This table gathers transverse speed of sound, Young's modulus and density for 9 crystals that contain silicon. All of them came from SevenNet-l3i5 calculations run in SevenNet 0.13.0.

| crystal | transverse speed of sound (km/s) | Young's modulus (GPa) | density (g/cm³) |
|---|---|---|---|
| Mg14SiPb (Amm2) | 1.9 | 25 | 2.6 |
| Mg2ZnSi2GeP6 (Cm) | 2.6 | 49 | 2.8 |
| CsAlSiO4 (Pnc2) | 2.9 | 76 | 3.5 |
| ZnAg2SiS4 (Pmn2_1) | 2.0 | 47 | 4.2 |
| SiSn (Pmma) | 2.3 | 64 | 4.5 |
| Si3Sn7 (R3m) | 1.8 | 43 | 4.9 |
| MnSi (CsCl type) | 3.2 | 168 | 6.2 |
| NbWSiC (R3m) | 2.6 | 175 | 9.6 |
| ThLaPt4Si4 (Cmmm) | 1.8 | 107 | 11.4 |

Broadly, the crystals with the higher densities were also those with the higher Young's moduli. A counterexample came from Si3Sn7 and CsAlSiO4: with 4.9 g/cm³ the density of Si3Sn7 was higher than the 3.5 g/cm³ of CsAlSiO4, but its Young's modulus of 43 GPa was lower than 76 GPa. The highest density belonged to ThLaPt4Si4 (11.4 g/cm³), the lowest to Mg14SiPb (2.6 g/cm³).